The table lists the elastic constant C44, shear modulus and bulk modulus of 10 crystals of three elements, as calculated with PBE in the unnamed code.

```
crystal,structure,C44 (GPa),shear modulus (GPa),bulk modulus (GPa)
GaInSb2,P-4m2,29.3,22.8,40.2
AlNiCu2,F-43m,110.3,36.0,149.2
TiAlCu2,P4mm,95.1,41.3,125.6
Ge3Sn3N8,R3,53.0,58.6,122.0
GaIn4Sb5,R3m,18.3,20.2,37.9
SrCeO3,P3m1,49.6,25.7,100.5
Sc5PN4,R-3m,119.0,110.9,169.3
MgGa2Sb2,R-3m,16.3,21.2,43.8
NaZrS2,R3m,20.5,30.6,59.5
GaAlAs2,P-4m2,51.0,40.3,64.2
```

The lowest elastic constant C44 was calculated for MgGa2Sb2 and the highest for Sc5PN4, with values of 16.3 GPa and 119.0 GPa respectively. Crystals with a higher bulk modulus tend to have a higher elastic constant C44 as well.

An exception is found in SrCeO3 and GaAlAs2: the bulk modulus of SrCeO3 is higher (100.5 GPa against 64.2 GPa), yet its elastic constant C44 is lower (49.6 GPa against 51.0 GPa). The mean elastic constant C44 is 21.3 GPa for the 3 crystals that contain antimony and 71.2 GPa for all others.